Calculated values of lattice parameter a and density are reported here for 6 crystals of space group P6_3/mmc that contain carbon. They were obtained with SevenNet at the SevenNet-0 level. We note that the mean atomic mass follows from the composition and was not computed.

```json
[
  {"crystal": "GaMo2C", "mean atomic mass (u)": 68.41, "a (Å)": 3.080, "density (g/cm³)": 8.4},
  {"crystal": "V2AsC", "mean atomic mass (u)": 47.20, "a (Å)": 3.112, "density (g/cm³)": 6.6},
  {"crystal": "Hf2InC", "mean atomic mass (u)": 120.95, "a (Å)": 3.318, "density (g/cm³)": 11.2},
  {"crystal": "Zr3Al3C5", "mean atomic mass (u)": 37.70, "a (Å)": 3.363, "density (g/cm³)": 5.1},
  {"crystal": "LaAl3C3", "mean atomic mass (u)": 36.56, "a (Å)": 3.486, "density (g/cm³)": 4.5},
  {"crystal": "TiC", "mean atomic mass (u)": 29.94, "a (Å)": 3.613, "density (g/cm³)": 4.1}
]
```

- There is a general tendency for the lattice parameter a to decrease as the density increases.
- Hf2InC and GaMo2C provide a counterexample. The density of Hf2InC is higher (11.2 g/cm³ against 8.4 g/cm³), but the lattice parameter a of Hf2InC is larger (3.318 Å against 3.080 Å).
- TiC shows the largest lattice parameter a of all entries, 3.613 Å. At the other end of the range lies GaMo2C, with 3.080 Å.